### Calculated band gaps of crystals of space group I4/mcm

The table lists band gaps for 6 crystals of space group I4/mcm, calculated with PW91 in GPAW. The structures used here are PBEsol relaxations. Mean atomic masses come from the formulas, not from the calculations.

| crystal | mean atomic mass (u) | band gap (eV) |
|---|---|---|
| SrHfO3 | 63 | 4.18 |
| GaTlSe2 | 108 | 0.30 |
| In2Ag | 113 | 0.00 |
| W2B | 126 | 0.00 |
| GaTlTe2 | 132 | 0.15 |
| Hf2Ge | 143 | 0.00 |

Where the mean atomic mass is higher, the band gap is usually smaller. Compare GaTlTe2 and In2Ag: the mean atomic mass is higher for GaTlTe2 (132 u, against 113 u), but the band gap is larger (0.15 eV, against 0.00 eV).